We calculated the change in volume per atom, density of states near the Fermi level and distance to the site's neighbours of 10 point defects in crystals that contain germanium with PBEsol, using GPAW, and the results are given below.

```
crystal     crystal structure                                             defect  change in volume (%)  DOS within 0.4 eV of the Fermi level (states/eV per atom)  mean distance to neighbours (Å)
Si2Ge3Sn                 P3m1                          B-doped, cell of 24 atoms                -3.791                                                        0.1                            2.169
MoGe2                    Pnma                                           6.25% Si                -0.560                                                        0.1                            2.756
Si2GeC                   Cmm2                                             25% As                -0.500                                                        0.1                            2.368
SiGe2Sn                   R3m                         Sb-doped, cell of 28 atoms                 0.377                                                        0.2                            2.638
Ge                   I4_1/amd  6.25% As, +0.5% biaxial strain in the (001) plane                 0.805                                                        0.2                            2.530
SiGe7                      R3                          B-doped, cell of 32 atoms                -2.809                                                        0.2                            2.126
Si3GeSnC3                  Cm                                            16.7% P                 1.571                                                        0.2                            2.172
Ge3C                     P3m1                         In-doped, cell of 36 atoms                 0.479                                                        0.2                            2.521
CoNiSi2Ge2                R3m                         Pd-doped, cell of 24 atoms                 3.119                                                        0.3                            2.489
Pt2SiGe                P2_1/m                                           12.5% Zn                 0.682                                                        0.3                            2.712
```

Where the change in volume per atom was larger, the density of states near the Fermi level was usually higher too. This did not hold for Si2GeC with 25% As and B-doped SiGe7. Si2GeC with 25% As had a larger change in volume per atom (-0.500 %, against -2.809 % for B-doped SiGe7), and yet its density of states near the Fermi level was lower: 0.1 states/eV per atom against 0.2 states/eV per atom. Of all entries, the change in volume per atom was largest for Pd-doped CoNiSi2Ge2 (3.119 %) and smallest for B-doped Si2Ge3Sn (-3.791 %).